Covered here: 7 crystals that contain nitrogen, each with its mean nearest-neighbour distance, band gap and effective hole mass as calculated by HISS in the unnamed code.

```
crystal            mean nearest-neighbour distance (Å)  band gap (eV)  hole mass (mₑ)
Y2Sc2InN5 (C2/m)                                  2.26           2.31            0.64
HfCdN2 (P3m1)                                     2.17           2.95            0.44
Au3N (ReO3 type)                                  2.13           1.53            0.19
Sc2Al2InN5 (C2/m)                                 2.08           3.67            0.59
Y2TaN3O (Immm)                                    2.05           1.78            0.32
Al2GaIn2N5 (R3m)                                  1.93           2.74            0.60
Sc2TaN3O (Immm)                                   1.93           1.52            0.61
```

Values of effective hole mass range from 0.19 mₑ for Au3N up to 0.64 mₑ for Y2Sc2InN5. In this set, knowing the effective hole mass of a crystal says little about its mean nearest-neighbour distance. Of the entries, 3 contain scandium. Their mean effective hole mass is 0.61 mₑ, against 0.39 mₑ for the remainder.